**The maximum atomic spin moment and volume per atom of crystals that contain molybdenum**

For 7 crystals that contain molybdenum, we calculated the maximum atomic spin moment and volume per atom with LDA, using VASP. The results are collected in the table below.

\begin{tabular}{lrrr}
\hline
crystal & structure & max. spin moment of an atom (μB) & volume per atom (Å³) \\
\hline
NiMoSi & half-Heusler & 0.63 & 13.889 \\
MnMoO4 & Cmmm & 2.13 & 9.705 \\
TiMoTeS3 & P3m1 & 0.00 & 18.945 \\
Fe2MoB4 & Immm & 0.60 & 7.957 \\
VMoN2 & P4/mmm & 0.00 & 9.093 \\
CsKMoF6 & F-43m & 1.60 & 16.831 \\
Ga4Fe2WMoGe4 & I-42m & 1.45 & 15.203 \\
\hline
\end{tabular}

The volume per atom ranges from 7.957 Å³ for Fe2MoB4 to 18.945 Å³ for TiMoTeS3. Comparing the maximum atomic spin moment with the volume per atom, no clear trend emerges across these crystals.